**Calculated mean nearest-neighbour distance and density of crystals that contain cobalt**

Listed below are the mean nearest-neighbour distance and density of 10 crystals that contain cobalt, as calculated with CHGNet 0.3.0 using the chgnet package.

| crystal | mean nearest-neighbour distance (Å) | density (g/cm³) |
|---|---|---|
| Sc3CoC4 (Immm) | 1.8674 | 4.5 |
| CaCo2P2 (I4/mmm) | 2.3857 | 5.2 |
| Co2NiRu2Si10 (R3m) | 2.3359 | 5.3 |
| Al4CoNi3 (R-3m) | 2.4775 | 6.0 |
| CeCoSi (P4/nmm) | 2.5446 | 6.9 |
| Mn2CoNi (P4/mmm) | 2.4982 | 7.8 |
| CoNiGe2 (Pmc2_1) | 2.3420 | 8.1 |
| CoGe (CsCl type) | 2.5132 | 8.9 |
| In4CoAu (R-3m) | 2.6910 | 9.0 |
| CoPd (WC type) | 2.6366 | 10.2 |

With 10.2 g/cm³, CoPd has the highest density of all crystals in the table, whereas the density of Sc3CoC4 is lowest, at 4.5 g/cm³. In general, a higher density is accompanied by a larger mean nearest-neighbour distance. This trend is not followed by CoNiGe2 and Al4CoNi3. For CoNiGe2, the density is 8.1 g/cm³ and the mean nearest-neighbour distance is 2.3420 Å, while for Al4CoNi3 they are 6.0 g/cm³ and 2.4775 Å. Thus the density of CoNiGe2 is higher, but its mean nearest-neighbour distance is smaller.